For 15 point defects in crystals that contain indium, the table gives the maximum shift of a host atom and outward shift of the neighbours that SevenNet yields at the SevenNet-0 level.

```
crystal        crystal structure                                                               defect  max. shift of a host atom (Å)  mean outward shift of neighbours (Å)
Al2GaInN4                     Pm                                  In-on-Ga antisite, cell of 32 atoms                            0.1                                  0.14
GaInO3                  P6_3/mmc                                  In-on-Ga antisite, cell of 30 atoms                            0.2                                  0.14
InSbSe3                        –   Sb-on-Se antisite (next to 3 In and 3 Sb), sheet, cell of 35 atoms                            0.3                                  0.12
YSc2InN4                    P2/m                                          Y vacancy, cell of 31 atoms                            0.1                                  0.12
Al2GaInO6                     R3                                  In-on-Ga antisite, cell of 40 atoms                            0.1                                  0.11
InAs                 zinc blende                                  In-on-As antisite, cell of 32 atoms                            0.1                                  0.10
In3Sb2As                    P3m1                                  In-on-As antisite, cell of 24 atoms                            0.1                                  0.09
ScAlIn2O6                  P-6m2                                         Sc vacancy, cell of 39 atoms                            0.3                                  0.08
Sc8Al2GaInN12                P-1                            N vacancy (site 1 of 6), cell of 23 atoms                            0.3                                  0.06
Nb15In                     Pm-3m                    In-on-Nb antisite (site 3 of 4), cell of 32 atoms                            0.1                                  0.06
In2CdO4                   spinel                                          O vacancy, cell of 27 atoms                            0.1                                  0.05
Sc3InN4                   I4/mmm                    In-on-Sc antisite (site 2 of 2), cell of 32 atoms                            0.1                                  0.04
AlInAsP                     P3m1                                   P-on-Al antisite, cell of 36 atoms                            0.1                                 -0.05
In4AsP3                     R-3m                     P-on-In antisite (next to 6 P), cell of 32 atoms                            0.3                                 -0.06
AlGaInSb3                   Imm2  Al vacancy, +2% biaxial strain in the (100) plane, cell of 29 atoms                            0.2                                 -0.23
```

The maximum shift of a host atom does not follow the outward shift of the neighbours in any clear way here.